### Worked example: ionisation energy, electron affinity and band gap of films with (010) faces

Here 13 films with (010) faces are set out with their ionisation energy, electron affinity and band gap. None of these figures is measured: each was computed with PBE in SIESTA. The crystal structures had been relaxed beforehand with PBEsol.

| crystal | crystal structure | film | ionisation energy (eV) | electron affinity (eV) | band gap (eV) |
|---|---|---|---|---|---|
| Ba2Bi2Se3O2(010) | C2/m | 8.3 Å | 4.2 | 2.67 | 1.54 |
| LaTaO4(010) | Cmc2_1 | 22.0 Å | 6.1 | 2.82 | 3.24 |
| YTlBr4(010) | Cmmm | 5.2 Å | 6.3 | 3.10 | 3.20 |
| Pb2TeSe(010) | Pmc2_1 | 15.0 Å | 3.5 | 3.16 | 0.39 |
| Zn2SeS(010) | Cm | 9.7 Å | 5.7 | 3.24 | 2.51 |
| Pb3TeSe2(010) | P2_1/m | 8.8 Å | 4.6 | 3.60 | 1.02 |
| Zn2CdHgS4(010) | Cm | 9.9 Å | 5.7 | 3.77 | 1.92 |
| AlGa2SbAs2(010) | Imm2 | 8.3 Å | 4.7 | 3.85 | 0.82 |
| Si2P2S(010) | Cmc2_1 | 9.4 Å | 5.4 | 4.24 | 1.17 |
| Al6SbAs3P2(010) | Cm | 18.1 Å | 4.9 | 4.27 | 0.67 |
| Ga2SiGeO7(010) | Cm | 4.1 Å | 6.2 | 4.39 | 1.80 |
| PdPtSe4(010) | P2_1/c | 8.9 Å | 4.7 | 4.43 | 0.30 |
| Al2SiGeO7(010) | Cm | 3.9 Å | 5.6 | 4.54 | 1.09 |

The highest ionisation energy in the table belongs to YTlBr4(010), at 6.3 eV, and the lowest to Pb2TeSe(010), at 3.5 eV. The band gap and the ionisation energy broadly rise together: the crystals with a larger band gap are, for the most part, those with a higher ionisation energy. Compare Ba2Bi2Se3O2(010) with Al6SbAs3P2(010). The band gap of Ba2Bi2Se3O2(010) is larger (1.54 eV against 0.67 eV), while its ionisation energy is lower (4.2 eV against 4.9 eV). Likewise, Zn2SeS(010) has a larger band gap than Ga2SiGeO7(010) (2.51 eV and 1.80 eV respectively), while its ionisation energy is lower (5.7 eV and 6.2 eV). If we group together the 5 crystals that contain selenium, their ionisation energies average 4.5 eV. The other crystals average 5.6 eV.